Table of outward shift of the neighbours, defect formation energy and maximum shift of a host atom for point defects in crystals that contain sulfur

Below are the outward shift of the neighbours, defect formation energy and maximum shift of a host atom of 11 point defects in crystals that contain sulfur, all computed with PET-MAD-S 1.6 using UPET.

```
crystal     crystal structure                                               defect  mean outward shift of neighbours (Å)  defect formation energy (eV)  max. shift of a host atom (Å)
BaHfS3       cubic perovskite                          S vacancy, cell of 39 atoms                                  0.13                           2.7                          0.231
Pt2SnSe3S3                  –    Se vacancy (site 3 of 3), sheet, cell of 26 atoms                                  0.09                           2.0                          0.247
CdPb3Se3S                 R3m                   Pb-on-S antisite, cell of 32 atoms                                  0.06                           3.1                          0.146
PtSiS                   P2_13                         Si vacancy, cell of 23 atoms                                  0.06                           4.0                          0.139
Hf2CS                    R-3m                   Hf-on-S antisite, cell of 28 atoms                                  0.02                           8.9                          0.286
Hf2Te3S3                    –    Hf vacancy (site 1 of 2), sheet, cell of 31 atoms                                  0.02                           4.9                          0.501
TaAgS3                   Cmcm                         Ag vacancy, cell of 29 atoms                                  0.00                           0.2                          0.080
WMoS4                       –            W-on-Mo antisite, sheet, cell of 36 atoms                                  0.00                           0.2                          0.006
MgZnSeS                  P3m1  Zn vacancy (next to 3 S and 1 Se), cell of 47 atoms                                 -0.02                           4.2                          0.185
Pb3TeSeS                 P3m1                   S-on-Se antisite, cell of 24 atoms                                 -0.06                           0.0                          0.114
Ge4Te3S                    Cm                   Ge-on-S antisite, cell of 32 atoms                                 -0.10                           1.4                          0.244
```

The highest defect formation energy belongs to the Hf-on-S antisite in Hf2CS at 8.9 eV, the lowest defect formation energy to the S-on-Se antisite in Pb3TeSeS at 0.0 eV. Crystals with a larger maximum shift of a host atom mostly have a higher defect formation energy as well. One exception is the Ge-on-S antisite in Ge4Te3S compared with the Si vacancy in PtSiS: a larger maximum shift of a host atom (0.244 Å against 0.139 Å), but a lower defect formation energy (1.4 eV against 4.0 eV). Crystals that contain hafnium (3 in the table) average 5.5 eV in defect formation energy, the rest 1.9 eV.